Below are gap between filled and empty levels, substitution energy and maximum atomic spin moment for 6 lead-doped crystals that contain tellurium. These are calculated values, obtained with r2SCAN in the unnamed plane-wave code.

```json
[
  {"crystal": "InBi2SbTe4S2", "crystal structure": "–", "defect": "Pb-doped, sheet, cell of 20 atoms", "gap between filled and empty levels (eV)": 0.00, "substitution energy (eV)": 0.4, "max. spin moment of an atom (μB)": 0.08},
  {"crystal": "Ga2TeS2", "crystal structure": "I4_1md", "defect": "Pb-doped, cell of 30 atoms", "gap between filled and empty levels (eV)": 0.36, "substitution energy (eV)": 1.7, "max. spin moment of an atom (μB)": 0.21},
  {"crystal": "Zn2AlCuTe4", "crystal structure": "I-42m", "defect": "Pb-doped, cell of 40 atoms", "gap between filled and empty levels (eV)": 0.10, "substitution energy (eV)": 1.5, "max. spin moment of an atom (μB)": 0.11},
  {"crystal": "Ga2Ag2TeS3", "crystal structure": "C2", "defect": "Pb-doped, cell of 32 atoms", "gap between filled and empty levels (eV)": 0.09, "substitution energy (eV)": 1.7, "max. spin moment of an atom (μB)": 0.15},
  {"crystal": "Ga2Te5", "crystal structure": "I4/m", "defect": "Pb-doped, cell of 56 atoms", "gap between filled and empty levels (eV)": 0.07, "substitution energy (eV)": 1.0, "max. spin moment of an atom (μB)": 0.12},
  {"crystal": "Mg2InAgTe4", "crystal structure": "I-42m", "defect": "Pb-doped, cell of 40 atoms", "gap between filled and empty levels (eV)": 0.13, "substitution energy (eV)": 1.1, "max. spin moment of an atom (μB)": 0.13}
]
```

A larger maximum atomic spin moment tends to go with a larger gap between filled and empty levels. This is a tendency, not a strict rule. Compare Pb-doped Ga2Ag2TeS3 with Pb-doped Zn2AlCuTe4. The maximum atomic spin moment is 0.15 μB for Pb-doped Ga2Ag2TeS3 and 0.11 μB for Pb-doped Zn2AlCuTe4. The gap between filled and empty levels is 0.09 eV for Pb-doped Ga2Ag2TeS3 and 0.10 eV for Pb-doped Zn2AlCuTe4, so Pb-doped Ga2Ag2TeS3 has the smaller gap between filled and empty levels despite its larger maximum atomic spin moment. Pb-doped Ga2TeS2 has the largest gap between filled and empty levels in the table, at 0.36 eV. Pb-doped InBi2SbTe4S2 has the smallest, at 0.00 eV.

All defects are neutral, and their energies refer to atoms exchanged with the pure elements.